**Results for crystals of space group R32: maximum zone-centre phonon frequency without LO shift, minimum optical phonon frequency and mean nearest-neighbour distance**

This page collects calculated maximum zone-centre phonon frequency without LO shift, minimum optical phonon frequency and mean nearest-neighbour distance for 7 crystals of space group R32. The calculations used GFN1-xTB as implemented in tblite. Mean atomic masses come directly from the formulas, not from the calculations.

| crystal | mean atomic mass (u) | max. phonon at Γ, no LO shift (cm⁻¹) | min. optical phonon at Γ (cm⁻¹) | mean nearest-neighbour distance (Å) |
|---|---|---|---|---|
| B6PN5 | 14 | 1375.1 | -235.33 | 1.50 |
| Ru11W | 108 | 206.6 | 102.66 | 2.68 |
| NbRu11 | 100 | 223.6 | 103.56 | 2.68 |
| B3PN2 | 15 | 1145.7 | 21.78 | 1.54 |
| TaRu11 | 108 | 212.1 | 104.28 | 2.66 |
| B6AsN5 | 17 | 1385.5 | -208.56 | 1.51 |
| Ru11Mo | 101 | 193.4 | 100.56 | 2.68 |

Sorting by mean nearest-neighbour distance roughly reverses the order by maximum zone-centre phonon frequency without LO shift: a larger mean nearest-neighbour distance mostly goes with a lower maximum zone-centre phonon frequency without LO shift. The tendency does not hold for NbRu11 and TaRu11. With a mean nearest-neighbour distance of 2.68 Å against 2.66 Å, NbRu11 still has a maximum zone-centre phonon frequency without LO shift of 223.6 cm⁻¹, which is higher than the 212.1 cm⁻¹ of TaRu11.

Negative entries in the phonon table stand for imaginary frequencies. They show that the structure is not stable in this form.